For each of 18 crystals that contain selenium, we calculated the volume per atom and band gap with r2SCAN, using VASP.

| crystal | structure | volume per atom (Å³) | band gap (eV) |
|---|---|---|---|
| Hg3Te2Se | P3m1 | 33.6 | 0.00 |
| RbMg2AsSe | I-4m2 | 32.0 | 0.99 |
| Cd2TeSe | P-4m2 | 32.0 | 0.91 |
| Y2Se3 | Immm | 29.4 | 1.72 |
| TaNbSe5 | C2/m | 28.5 | 0.00 |
| GeSnSb2Se5 | Cm | 28.1 | 0.00 |
| PtPb3TeSe3 | P4/mmm | 27.3 | 0.00 |
| ZnPb3Se4 | Pm-3m | 27.2 | 0.00 |
| KTaCu2Se4 | Ama2 | 26.3 | 1.89 |
| CdCu2SnTeSe3 | Cm | 25.9 | 0.00 |
| Pb2SeS3 | Fmm2 | 24.7 | 0.18 |
| CdAg2SiSe2S2 | C2 | 23.8 | 1.09 |
| Mg2GaAgSe2S2 | Pmn2_1 | 23.8 | 2.38 |
| AgSbSe2 | P4/mmm | 23.5 | 0.00 |
| CuHgSeS | P3m1 | 22.9 | 0.00 |
| CdCu2SiSe4 | I-42m | 22.4 | 0.75 |
| HfTiSe4 | P2_1/m | 22.0 | 0.61 |
| Mg2SeS | Pmmn | 18.9 | 2.60 |

At the two ends of the volume per atom range stand Hg3Te2Se, at the top with 33.6 Å³, and Mg2SeS, at the bottom with 18.9 Å³. Knowing the volume per atom of a crystal in this set tells us little about its band gap. CdAg2SiSe2S2 and AgSbSe2 have nearly the same volume per atom (23.8 Å³ and 23.5 Å³), but their band gap differs clearly: 1.09 eV against 0.00 eV.